### Densities of states near the Fermi level of crystals of space group P4/mmm

The table below covers 11 crystals of space group P4/mmm. The densities of states near the Fermi level in it were calculated with HSE06, using the unnamed code. Before these calculations, the crystal structures had already been relaxed with r2SCAN. Unlike the other values, the mean atomic mass doesn't come from a calculation. The formula fixes it.

| crystal | mean atomic mass (u) | DOS within 0.2 eV of the Fermi level (states/eV per atom) |
|---|---|---|
| InNiAu2 | 141.9 | 0.41 |
| InAu2Pd | 153.8 | 0.35 |
| TaCo2Cu | 90.6 | 0.14 |
| Sc3AlCu2 | 48.2 | 0.49 |
| AlNi2Cu | 52.0 | 0.17 |
| In6Ni | 106.8 | 0.38 |
| Ni5GeAs | 63.0 | 0.37 |
| AlGaCo2 | 53.6 | 0.25 |
| TiAl3Ni2 | 41.0 | 0.35 |
| NbAl3Ni2 | 48.5 | 0.28 |
| NbRu3Si2 | 75.4 | 0.41 |

The density of states near the Fermi level spans from 0.14 states/eV per atom for TaCo2Cu up to 0.49 states/eV per atom for Sc3AlCu2. If you try to match density of states near the Fermi level against mean atomic mass, nothing systematic comes out here.